Maximum zone-centre phonon frequency without LO shift, mean nearest-neighbour distance and density of crystals that contain antimony

We calculated the maximum zone-centre phonon frequency without LO shift, mean nearest-neighbour distance and density of 9 crystals that contain antimony with GFN1-xTB, using tblite. The results are collected in the table. Calculations of this kind do not show whether all of these crystals can be made, and some of them exist only on paper.

```
crystal      structure  max. phonon at Γ, no LO shift (cm⁻¹)  mean nearest-neighbour distance (Å)  density (g/cm³)
Ga4SbAs3          Pmm2                                224.98                               2.5177             5.13
In5SbAs4         I-4m2                                233.29                               2.6580             5.62
Ga2In5SbAs6        R3m                                251.95                               2.5746             5.59
In4SbP3            R3m                                336.67                               2.6040             4.95
Al3Ga2SbAs4      I-4m2                                371.10                               2.4481             4.56
Al2Ga2SbP3        Amm2                                377.38                               2.4199             3.70
Al4SbAsP2        P-42m                                391.98                               2.4056             3.43
Ga5InSbN5         P3m1                                524.77                               2.0949             6.04
B6SbN5              Cm                               1060.05                               1.6121             4.53
```

As a tendency, a higher maximum zone-centre phonon frequency without LO shift went with a smaller mean nearest-neighbour distance in this table. Comparing In4SbP3 with Ga4SbAs3 gave an exception. In4SbP3 had a higher maximum zone-centre phonon frequency without LO shift, 336.67 cm⁻¹ against 224.98 cm⁻¹, and still a mean nearest-neighbour distance that was larger, 2.6040 Å against 2.5177 Å. The mean nearest-neighbour distance ranged from 1.6121 Å for B6SbN5 to 2.6580 Å for In5SbAs4.